## Calculated band gap and formation energy of crystals of space group Imm2 that contain sulfur

The table lists band gap and formation energy for 12 crystals of space group Imm2 that contain sulfur, calculated with PBEsol in GPAW. Mean atomic masses come from the chemical formulas, not from the calculations. PBEsol tends to give band gaps below the measured values.

```
crystal     band gap (eV)  formation energy (eV/atom)  mean atomic mass (u)
Ge2SeS3             0.000                     −0.2454                    53
NbSbCS              0.000                     −0.0620                    65
Hg5TeSe2S2          0.000                     −0.2053                   135
Pb5Te2Se2S          0.147                     −0.4395                   148
Cd5TeSe2S2          0.247                     −0.5439                    91
Mg2Cd3SeS4          0.326                     −0.8828                    59
Mg2Pb3SeS4          0.644                     −0.8302                    88
Cd5SeS4             0.790                     −0.6229                    77
Zn5TeSe2S2          0.849                     −0.6539                    68
Mg5TeSe2S2          1.784                     −1.2004                    47
AlGaTeS2            1.891                     −0.7133                    58
Na5LiS3             2.585                     −1.0988                    24
```

A larger band gap generally goes with a lower formation energy here, though not in every case. Not every pair fits. Although the band gap of Zn5TeSe2S2 is larger than that of Mg2Cd3SeS4 (0.849 eV, 0.326 eV), its formation energy, −0.6539 eV/atom, is higher than the −0.8828 eV/atom of Mg2Cd3SeS4.

Going down the group in Zn5TeSe2S2 0.849 eV, Cd5TeSe2S2 0.247 eV, Hg5TeSe2S2 0.000 eV, each substitution decreases the band gap. Averaged over the 9 crystals that contain selenium, the band gap is 0.532 eV, against 1.492 eV for the rest.